**Calculated transverse speed of sound, longitudinal speed of sound and Young's modulus of crystals of four elements**

This table collects calculated transverse speed of sound, longitudinal speed of sound and Young's modulus for 7 crystals of four elements. The calculations were carried out in UPET with PET-OMAD-S. The column for mean atomic mass follows from the formula alone and did not need any calculation.

```
crystal      structure  transverse speed of sound (km/s)  longitudinal speed of sound (km/s)  mean atomic mass (u)  Young's modulus (GPa)
Li2TiWO6            R3                               3.5                                6.05                  34.2                    172
ZrTi2VSi4         Pmmm                               3.2                                6.38                  43.8                    135
In4SbAsP2        P-42m                               2.2                                4.09                  89.7                     66
AlInBSb3          Imm2                               2.1                                4.10                  86.3                     64
Zn3Hg2SeS4        Imm2                               2.0                                4.03                  80.5                     64
Al4GaIn2Sb7       Imm2                               2.3                                4.05                  90.0                     64
AlGaIn2Sb4        P3m1                               2.0                                3.72                 101.7                     56
```

The 4 crystals that contain indium have a mean transverse speed of sound of 2.1 km/s, whereas the others have a mean of 2.9 km/s. The data suggest that the Young's modulus tends to increase with the transverse speed of sound, even if not every crystal follows this. One exception concerns Al4GaIn2Sb7 and In4SbAsP2. The transverse speed of sound is higher for Al4GaIn2Sb7 (2.3 km/s) than for In4SbAsP2 (2.2 km/s), while the Young's modulus of Al4GaIn2Sb7, at 64 GPa, is lower than that of In4SbAsP2, at 66 GPa.